Comparing effective electron mass and density across crystals of space group R-3

This table lists the effective electron mass and density of 14 crystals of space group R-3. The values were calculated with r2SCAN in the unnamed plane-wave code.

| crystal | electron mass (mₑ) | density (g/cm³) |
|---|---|---|
| Li2NbBiO6 | 0.62 | 6.120 |
| ZrCdO3 | 0.54 | 6.292 |
| MgGeO3 | 0.36 | 4.965 |
| MgTiSe3 | 1.10 | 4.615 |
| Sr3TeO6 | 0.46 | 5.386 |
| MgHfF6 | 0.62 | 4.188 |
| Lu3AlO6 | 0.40 | 8.709 |
| Sr2ScBiO6 | 0.63 | 6.303 |
| MgSnO3 | 0.32 | 5.621 |
| Na2MgC2O6 | 1.19 | 2.774 |
| ZrZnO3 | 1.98 | 5.829 |
| Ca2ScBiO6 | 0.77 | 5.422 |
| MgSnSe3 | 0.09 | 5.120 |
| SnPb3O6 | 2.38 | 9.639 |

The table spans values of the density from 2.774 g/cm³ to 9.639 g/cm³. The top value is found for SnPb3O6. The bottom value is found for Na2MgC2O6. The density does not show a clear connection to the effective electron mass here. The mean density differs between two groups. It is 4.547 g/cm³ for the 6 crystals that contain magnesium. It is 6.712 g/cm³ for the others.